Point defects in crystals that contain oxygen compared by gap between filled and empty levels and maximum atomic spin moment

Below are the gap between filled and empty levels and maximum atomic spin moment of 7 point defects in crystals that contain oxygen, all calculated in SIESTA at the PBEsol+U level. The crystal structures were relaxed beforehand with PBEsol.

```
crystal     crystal structure                                      defect  gap between filled and empty levels (eV)  max. spin moment of an atom (μB)
ZrHfTi2O8                  P2  Ti vacancy (site 2 of 2), cell of 23 atoms                                     0.000                               0.6
Li4Co3OF8                  Cm  Co vacancy (site 1 of 3), cell of 47 atoms                                     0.459                               2.9
Li2AlFeO4              Pmn2_1                   N-doped, cell of 32 atoms                                     0.626                               4.1
NiO                      R-3m                  Cu-doped, cell of 28 atoms                                     0.000                               1.6
MgCr2O4              I4_1/amd                  Zn-doped, cell of 28 atoms                                     2.397                               2.8
Na3In2CoO6               C2/m                                     16.7% N                                     0.178                               2.5
MgCoGeO4                 Imma                  Sn-doped, cell of 28 atoms                                     1.271                               2.7
```

Broadly, gap between filled and empty levels and maximum atomic spin moment rise together, so a larger gap between filled and empty levels usually means a larger maximum atomic spin moment. Zn-doped MgCr2O4 goes against this: its gap between filled and empty levels is larger than that of N-doped Li2AlFeO4 (2.397 eV against 0.626 eV), yet its maximum atomic spin moment is smaller (2.8 μB against 4.1 μB). N-doped Li2AlFeO4 has the largest maximum atomic spin moment in the table, 4.1 μB, and the Ti vacancy in ZrHfTi2O8 the smallest, 0.6 μB.